# Crystals that contain aluminium, with minimum direct gaps

Listed: minimum direct gaps of 10 crystals that contain aluminium, computed with PBE in SIESTA. Relaxation of the structures was done earlier, with PBEsol, a different method. The mean atomic mass column is fixed by composition and is not a result of the calculations.

| crystal | structure | minimum direct gap (eV) | mean atomic mass (u) |
|---|---|---|---|
| AlB2N3 | P3m1 | 4.2 | 15 |
| AlB2N3 | Cmc2_1 | 4.4 | 15 |
| NaLiAl2O4 | C2/m | 5.7 | 18 |
| Al2O3 | R3m | 4.2 | 20 |
| YAl2GaO6 | R3 | 4.4 | 31 |
| YAl2GaN4 | Pm | 2.8 | 34 |
| Al3InCd2O8 | Cm | 1.3 | 39 |
| AlIn4BN6 | P3m1 | 0.3 | 48 |
| La2AlBiO6 | Fm-3m | 1.4 | 61 |
| AlAuO2 | R-3m | 2.0 | 64 |

A tendency is seen: as the minimum direct gap rises, the mean atomic mass mostly falls. The trend is not followed by YAl2GaO6 and AlB2N3 (P3m1). The minimum direct gap of YAl2GaO6 is larger (4.4 eV, against 4.2 eV for AlB2N3 (P3m1)), while the mean atomic mass of YAl2GaO6, at 31 u, is higher than the 15 u of AlB2N3 (P3m1). One more exception concerns AlAuO2 and Al3InCd2O8. The minimum direct gap is larger for AlAuO2 (2.0 eV) than for Al3InCd2O8 (1.3 eV), while the mean atomic mass of AlAuO2 (64 u) is higher than that of Al3InCd2O8 (39 u). The minimum direct gap ranges from 0.3 eV for AlIn4BN6 to 5.7 eV for NaLiAl2O4.